This table gathers calculated Poisson's ratio and longitudinal speed of sound for 12 crystals of space group Fdd2. The calculations were done in UPET with PET-OMat-S.

| crystal | Poisson's ratio | longitudinal speed of sound (km/s) |
|---|---|---|
| NbVN2 | 0.2224 | 9.26 |
| TiAlAs | 0.2262 | 6.30 |
| TaNbN2 | 0.2283 | 7.42 |
| Al2O3 | 0.2545 | 9.34 |
| Nb3AsP2 | 0.2645 | 6.68 |
| MoSiGe | 0.2818 | 6.17 |
| Au2O3 | 0.2939 | 3.52 |
| In2O3 | 0.3085 | 5.17 |
| Sr3As2 | 0.3102 | 3.48 |
| Ca2AlPd2 | 0.3161 | 4.29 |
| WSiGe | 0.3207 | 5.15 |
| Eu2AlPd2 | 0.3219 | 3.40 |

The highest longitudinal speed of sound belongs to Al2O3 (9.34 km/s). The lowest longitudinal speed of sound belongs to Eu2AlPd2 (3.40 km/s). On the whole, the longitudinal speed of sound goes down as the Poisson's ratio goes up: where the Poisson's ratio is higher, the longitudinal speed of sound tends to be lower.

The tendency does not hold everywhere. Compare Al2O3 and TiAlAs: the Poisson's ratio is 0.2545 for Al2O3 and 0.2262 for TiAlAs, while the longitudinal speed of sound is 9.34 km/s for Al2O3 and 6.30 km/s for TiAlAs, so the longitudinal speed of sound of Al2O3 is higher. The 3 crystals that contain niobium have a mean longitudinal speed of sound of 7.79 km/s, the others one of 5.20 km/s. NbVN2 and TiAlAs have nearly the same Poisson's ratio (0.2224 and 0.2262) but clearly different longitudinal speeds of sound: 9.26 km/s and 6.30 km/s.